### Crystals of space group Pmm2 that contain ruthenium: density and mean nearest-neighbour distance

Listed below are density and mean nearest-neighbour distance of 7 crystals of space group Pmm2 that contain ruthenium. Every value was calculated with PBEsol using GPAW.

```
crystal,density (g/cm³),mean nearest-neighbour distance (Å)
La2InRu6Si3,8.642,2.5701
TaNbCo5Ru,11.503,2.5484
CuRu3,11.732,2.5751
CoRu3,11.947,2.5657
RhRu3,12.602,2.6348
Ag2AuRu,13.366,2.7085
IrRu3,15.250,2.6415
```

Of the crystals in the table, IrRu3 has the highest density, 15.250 g/cm³, and La2InRu6Si3 the lowest density, 8.642 g/cm³. In most cases, the mean nearest-neighbour distance is larger where the density is higher. Against the trend, the mean nearest-neighbour distance of TaNbCo5Ru (2.5484 Å) is smaller than that of La2InRu6Si3 (2.5701 Å), even though the density of TaNbCo5Ru is higher, 11.503 g/cm³ against 8.642 g/cm³. Step by step down the group, the density goes up: CoRu3 11.947 g/cm³, RhRu3 12.602 g/cm³, IrRu3 15.250 g/cm³.